Values: transverse speeds of sound of 15 crystals that contain silicon, obtained from PET-MAD-S 1.6 calculations run in UPET. The mean atomic mass is not a calculated result but follows from the formula.

```
crystal       structure  transverse speed of sound (km/s)  mean atomic mass (u)
Si5Ge2Pb5          Pmm2                              1.85                110.14
SiGeSn6           P-4m2                              2.03                101.62
Hf2WMoSi4          Pmm2                              2.82                 93.64
PdPtSi2          Pmc2_1                              2.62                 89.42
Zr3HfSi2Ge2          Pm                              3.20                 81.70
Ca2AuPd3Si4        C222                              2.53                 70.87
Si8GeSn6C            Cm                              2.76                 63.85
Si4Ge4PbC           R3m                              2.11                 62.21
ZrTiSi2Ge2           C2                              3.64                 56.75
ZnCu3SiSn3P8         C2                              2.47                 55.50
NbMoSi3C5            Cm                              4.14                 33.32
Si2Ge3C7             Cm                              4.02                 29.84
Si12GeC3             R3                              4.72                 27.86
Si4GeC5            Imm2                              6.69                 24.50
SiC           NiAs type                              6.92                 20.05
```

The highest transverse speed of sound belongs to SiC (6.92 km/s), the lowest to Si5Ge2Pb5 (1.85 km/s). Broadly, transverse speed of sound and mean atomic mass run opposite, so a higher transverse speed of sound usually means a lower mean atomic mass. Hf2WMoSi4 goes against this: its transverse speed of sound is higher than that of Si4Ge4PbC (2.82 km/s against 2.11 km/s), yet its mean atomic mass is higher (93.64 u against 62.21 u). For the 7 crystals that contain carbon, the transverse speed of sound averages 4.48 km/s. For the others it averages 2.65 km/s.